## Crystals that contain ruthenium: Debye temperature and lattice thermal conductivity at 300 K

This table gives the Debye temperature and lattice thermal conductivity at 300 K of 6 crystals that contain ruthenium. The figures were calculated, using PBEsol within VASP.

\begin{tabular}{lrrr}
\hline
crystal & structure & elastic Debye temperature (K) & lattice thermal conductivity at 300 K (W/(m K)) \\
\hline
RuP2 & Pnnm & 656.0 & 45.5 \\
RuS2 & Pa-3 & 619.3 & 36.0 \\
RuAs2 & Pnnm & 478.4 & 35.6 \\
RuSe2 & Pnnm & 419.9 & 34.6 \\
VRuSb & half-Heusler & 313.0 & 15.3 \\
RuSi & P2\_13 & 515.8 & 15.1 \\
\hline
\end{tabular}

There is a tendency, rather than a strict rule, for a higher Debye temperature to accompany a higher lattice thermal conductivity at 300 K. One case running against this is RuSi, whose Debye temperature (515.8 K) exceeds that of RuSe2 (419.9 K) while its lattice thermal conductivity at 300 K (15.1 W/(m K)) is lower than that of RuSe2 (34.6 W/(m K)).